**The band gap and mean nearest-neighbour distance of crystals that contain tellurium**

The table covers 6 crystals that contain tellurium. Its columns give the band gap and mean nearest-neighbour distance, as calculated with vdW-DF3-opt1 in Quantum ESPRESSO.

| crystal | structure | band gap (eV) | mean nearest-neighbour distance (Å) |
|---|---|---|---|
| GeSb2Te4 | I-4m2 | 0.0 | 2.986 |
| InGeTe3 | P-31m | 0.2 | 2.641 |
| ZnTe | wurtzite | 1.2 | 2.634 |
| ScGeBiTe4 | I-4m2 | 0.0 | 2.925 |
| LiAlTe2 | P3m1 | 0.6 | 2.746 |
| TiTe2 | CdI2 type | 0.0 | 2.757 |

The table holds 3 crystals that contain germanium. The mean band gap is 0.1 eV for these and 0.6 eV for the rest. Most crystals with a larger band gap show a smaller mean nearest-neighbour distance. LiAlTe2 and InGeTe3 are an exception. LiAlTe2 has the larger band gap (0.6 eV against 0.2 eV). Yet its mean nearest-neighbour distance is larger, at 2.746 Å against 2.641 Å.